LDA calculations in GPAW give the density of states near the Fermi level, lattice parameter a and density of the 6 crystals of space group P-6m2 that contain platinum listed here.

```
crystal  DOS within 0.2 eV of the Fermi level (states/eV per atom)   a (Å)  density (g/cm³)
PtSeS                                                          0.6  3.4543            9.317
Al2CuPt                                                        0.3  2.8630            9.348
PtTeS                                                          0.5  3.5689            9.759
NiPtRu2                                                        1.2  2.6657           14.727
TiAgPt2                                                        0.8  2.7738           15.065
Pt9Re                                                          1.5  2.7288           21.919
```

The largest lattice parameter a in the table belongs to PtTeS, 3.5689 Å, the smallest to NiPtRu2, 2.6657 Å. Crystals with a larger lattice parameter a mostly have a lower density of states near the Fermi level. PtSeS and Al2CuPt run against this: PtSeS has the larger lattice parameter a (3.4543 Å against 2.8630 Å), yet its density of states near the Fermi level is higher (0.6 states/eV per atom against 0.3 states/eV per atom).